For each of 6 sheets that contain oxygen, the table gives ionisation energy, minimum direct gap and effective hole mass. The values come from calculations with r2SCAN+rVV10, carried out in VASP.

| crystal | form | ionisation energy (eV) | minimum direct gap (eV) | hole mass (mₑ) |
|---|---|---|---|---|
| B2O3 | 4 layers | 7.52 | 5.991 | 1.230 |
| HfSnO3 | single layer | 5.86 | 4.258 | 1.646 |
| MoO3 | 3 layers | 8.89 | 3.160 | 1.151 |
| NbSn2BiO6 | single layer | 5.84 | 3.114 | 2.397 |
| Hg2MoO4 | single layer | 7.31 | 2.811 | 0.806 |
| GeO | 5 layers | 5.04 | 1.597 | 1.258 |

Crystals with a higher ionisation energy tend to have a smaller effective hole mass. An exception is B2O3: its ionisation energy is higher than that of Hg2MoO4 (7.52 eV against 7.31 eV), but its effective hole mass is larger (1.230 mₑ against 0.806 mₑ). Although HfSnO3 and NbSn2BiO6 are close in ionisation energy, at 5.86 eV and 5.84 eV, they differ clearly in effective hole mass, at 1.646 mₑ and 2.397 mₑ.